**Table of work function and maximum atomic spin moment for sheets that contain zirconium**

The table lists the calculated work function and maximum atomic spin moment of 9 sheets that contain zirconium, obtained with PBE in VASP.

| crystal | work function (eV) | max. spin moment of an atom (μB) |
|---|---|---|
| ZrTiBi2Br2 | 4.30 | 0.37 |
| ZrTaMoTe6 | 4.63 | 0.32 |
| Zr2HfMoTe8 | 4.77 | 0.90 |
| ZrTaMoSe6 | 4.99 | 0.77 |
| Zr2VSe6 | 5.51 | 1.21 |
| ZrTiMoS6 | 5.67 | 1.07 |
| Zr2VSe2S4 | 5.76 | 1.11 |
| ZrHfV2S8 | 5.86 | 1.06 |
| ZrVS4 | 5.87 | 1.02 |

Crystals with a larger maximum atomic spin moment tend to have a larger work function. Compared with ZrVS4, Zr2VSe6 has the larger maximum atomic spin moment (1.21 μB against 1.02 μB), yet its work function is smaller, at 5.51 eV against 5.87 eV. In the table, the largest maximum atomic spin moment belongs to Zr2VSe6 (1.21 μB) and the smallest maximum atomic spin moment to ZrTaMoTe6 (0.32 μB). The mean maximum atomic spin moment is 1.10 μB for the 4 crystals that contain vanadium and 0.69 μB for the others.